The values in this table are electron affinity, minimum direct gap and ionisation energy for 8 films that contain oxygen, calculated in CP2K 2026.2 at the PBEsol level. The atomic positions and cell shapes were taken from a prior r2SCAN relaxation.

```
crystal           crystal structure    film  electron affinity (eV)  minimum direct gap (eV)  ionisation energy (eV)
CaMoO4(001)                  I4_1/a   5.7 Å                    3.91                     3.59                    7.51
AuO(001)                       C2/c   5.1 Å                    5.99                     0.28                    6.20
MgHfIn2O6(11-20)              P-3m1   7.0 Å                    4.11                     1.81                    5.92
RbSrCO3F(11-20)               P-6m2  13.2 Å                    1.60                     3.63                    5.23
Ag2O(111)                     Pn-3m   8.1 Å                    4.72                     0.50                    5.21
KLaTiO4(100)                 P4/nmm   5.7 Å                    1.88                     2.51                    4.23
ScTaO4(010)                     P-1  10.2 Å                    0.96                     2.76                    3.72
Hf2N2O(001)                    C2/c   4.8 Å                    2.04                     0.94                    2.56
```

In most cases, a crystal whose electron affinity is larger has a minimum direct gap that is smaller. CaMoO4(001) goes against this. Its electron affinity is larger than that of KLaTiO4(100) (3.91 eV against 1.88 eV), yet its minimum direct gap is larger (3.59 eV against 2.51 eV).